## Mean nearest-neighbour distance and surface energy computed for films that contain copper

Listed below are the mean nearest-neighbour distance and surface energy of 15 films that contain copper. All values were calculated with PET-OMat-S using UPET 0.3.1.

| crystal | crystal structure | film | mean nearest-neighbour distance (Å) | surface energy (J/m²) |
|---|---|---|---|---|
| CuCl(11-20) | wurtzite | 5.6 Å | 2.230 | 0.0 |
| CrCuAsBr(11-20) | R3m | 7.4 Å | 2.413 | 0.1 |
| TlCuSe2(110) | I-42d | 8.3 Å | 2.453 | 0.3 |
| GaCuSe2(110) | I-42d | 8.0 Å | 2.386 | 0.3 |
| CrCuS2(11-20) | R3m | 6.9 Å | 2.248 | 0.6 |
| YCu(110) | CsCl type | 9.7 Å | 2.816 | 0.9 |
| CuAg(001) | P4/nmm | 14.3 Å | 2.609 | 0.9 |
| LaCu2Sn2(100) | P4/nmm | 6.7 Å | 2.729 | 0.9 |
| CaCuP(11-20) | P6_3/mmc | 8.0 Å | 2.463 | 1.1 |
| AlNiCu(11-20) | P3m1 | 5.4 Å | 2.397 | 1.5 |
| Zn2Cu5(001) | C2/m | 5.8 Å | 2.486 | 1.5 |
| Zr2Cu(110) | C2/m | 6.0 Å | 2.674 | 1.6 |
| NiCu5(010) | C2/m | 11.3 Å | 2.494 | 1.8 |
| CoCu2(100) | I4/mmm | 3.7 Å | 2.395 | 1.9 |
| Ni2Cu(11-20) | CdI2 type | 3.8 Å | 2.382 | 2.2 |

No clear relation between the surface energy and the mean nearest-neighbour distance is seen in this table. The mean nearest-neighbour distance ranges from 2.230 Å for CuCl(11-20) to 2.816 Å for YCu(110).